### Crystals of space group P4/mmm compared by density, shear modulus and elastic constant C13

Here 15 crystals of space group P4/mmm are set side by side by their density, shear modulus and elastic constant C13. Every value was computed with PBEsol using VASP.

| crystal | density (g/cm³) | shear modulus (GPa) | C13 (GPa) |
|---|---|---|---|
| K3I2Br | 3.519 | 7 | 4.7 |
| K2PtBr4 | 4.243 | 7 | 6.5 |
| Rb2PdBr4 | 3.898 | 7 | 7.3 |
| NaSn | 4.659 | 20 | 15.9 |
| CaYSbS | 4.501 | 38 | 19.1 |
| Hg4TeSe2S | 9.862 | 20 | 43.7 |
| ScAlP2 | 3.212 | 57 | 44.9 |
| Mg6SbPN2 | 3.540 | 71 | 47.4 |
| Sc2GaCo | 5.506 | 50 | 82.8 |
| BaSn2PbO6 | 8.136 | 90 | 90.8 |
| ZnAg | 9.483 | 24 | 113.2 |
| Zn3Ni2Cu | 8.837 | 51 | 149.4 |
| NbMo3 | 10.004 | 112 | 154.7 |
| Mn2FeNi | 8.294 | 83 | 157.6 |
| NbCoRu2 | 10.969 | 134 | 234.3 |

The density spans a range from 3.212 g/cm³ for ScAlP2 up to 10.969 g/cm³ for NbCoRu2. There is a general trend linking the two properties. Crystals whose density is higher mostly have an elastic constant C13 that is higher too. The comparison between K2PtBr4 and ScAlP2 breaks the pattern. The density is 4.243 g/cm³ for K2PtBr4 and 3.212 g/cm³ for ScAlP2, but the elastic constant C13 of K2PtBr4, 6.5 GPa, is lower than the 44.9 GPa found for ScAlP2. A second exception involves NaSn and Mg6SbPN2: NaSn has the higher density, 4.659 g/cm³ against 3.540 g/cm³, yet its elastic constant C13 is lower, at 15.9 GPa compared with 47.4 GPa for Mg6SbPN2.